## Screening of crystals that contain oxygen by formation energy and band gap

For this screening we calculated the formation energy and band gap of 15 crystals that contain oxygen using r2SCAN as implemented in GPAW, and the results are collected in the table.

| crystal | formation energy (eV/atom) | band gap (eV) |
|---|---|---|
| Ca2TiSnO6 (R3) | -2.91 | 3.72 |
| HfTiPb2O6 (Imm2) | -2.63 | 2.74 |
| HfTa2NbO8 (Imm2) | -3.01 | 0.00 |
| Ba2MgB2O6 (R-3m) | -2.99 | 5.53 |
| NaZr2BiO6 (P4mm) | -2.77 | 3.34 |
| Zr3Hf3O2 (P1) | -1.50 | 0.00 |
| TiRuO4 (P2_1/c) | -2.17 | 0.00 |
| CaZr2PbO6 (I-42m) | -3.12 | 3.79 |
| K2TaNbO6 (Pmm2) | -2.86 | 2.26 |
| InCu7O4 (C2/m) | -0.46 | 0.52 |
| NaAgO (P-42m) | -0.67 | 1.00 |
| BaSrZrHfO6 (P4/mmm) | -3.60 | 3.90 |
| LaLuAl2O6 (P-3m1) | -3.37 | 3.98 |
| Cu2O (Pn-3m) | -0.45 | 0.77 |
| MgZn3O4 (P3m1) | -1.94 | 1.68 |

On the whole, the formation energy and the band gap run against each other: where the formation energy is higher, the band gap tends to be smaller. Not every crystal fits, though. HfTiPb2O6 has a formation energy of -2.63 eV/atom against -3.01 eV/atom for HfTa2NbO8, but its band gap, at 2.74 eV, is larger than the 0.00 eV of HfTa2NbO8. Take HfTa2NbO8 and Ba2MgB2O6. Their formation energy is almost the same, -3.01 eV/atom and -2.99 eV/atom, but the band gap comes out clearly different, 0.00 eV and 5.53 eV. The highest formation energy belongs to Cu2O and the lowest formation energy to BaSrZrHfO6, with -0.45 eV/atom and -3.60 eV/atom respectively.